**Results for crystals that contain oxygen: maximum zone-centre phonon frequency without LO shift, minimum optical phonon frequency and minimum direct gap**

All values below come from PBE calculations in Quantum ESPRESSO and give the maximum zone-centre phonon frequency without LO shift, minimum optical phonon frequency and minimum direct gap of 7 crystals that contain oxygen.

```json
[
  {"crystal": "HfPbO4 (P-4m2)", "max. phonon at Γ, no LO shift (cm⁻¹)": 607, "min. optical phonon at Γ (cm⁻¹)": 80, "minimum direct gap (eV)": 0.6},
  {"crystal": "MgHfO3 (cubic perovskite)", "max. phonon at Γ, no LO shift (cm⁻¹)": 637, "min. optical phonon at Γ (cm⁻¹)": -253, "minimum direct gap (eV)": 1.1},
  {"crystal": "NbBiO4 (P2/c)", "max. phonon at Γ, no LO shift (cm⁻¹)": 719, "min. optical phonon at Γ (cm⁻¹)": 52, "minimum direct gap (eV)": 2.3},
  {"crystal": "La2SeO2 (P-3m1)", "max. phonon at Γ, no LO shift (cm⁻¹)": 375, "min. optical phonon at Γ (cm⁻¹)": 99, "minimum direct gap (eV)": 2.6},
  {"crystal": "LaLuSO2 (P3m1)", "max. phonon at Γ, no LO shift (cm⁻¹)": 654, "min. optical phonon at Γ (cm⁻¹)": 46, "minimum direct gap (eV)": 2.9},
  {"crystal": "Zr2HfTiO8 (I-42m)", "max. phonon at Γ, no LO shift (cm⁻¹)": 725, "min. optical phonon at Γ (cm⁻¹)": 96, "minimum direct gap (eV)": 3.6},
  {"crystal": "ZrO2 (P2_1/c)", "max. phonon at Γ, no LO shift (cm⁻¹)": 723, "min. optical phonon at Γ (cm⁻¹)": 100, "minimum direct gap (eV)": 3.7}
]
```

The minimum direct gap ranges from 0.6 eV for HfPbO4 to 3.7 eV for ZrO2. Across the table, minimum direct gaps and maximum zone-centre phonon frequencies without LO shift mostly rise together. Not every pair follows the rule. The minimum direct gap of La2SeO2 is larger than that of MgHfO3, 2.6 eV against 1.1 eV, yet its maximum zone-centre phonon frequency without LO shift, 375 cm⁻¹, is lower than that of MgHfO3, 637 cm⁻¹. The table gives imaginary frequencies a minus sign. A structure with such a frequency is not stable in the form shown.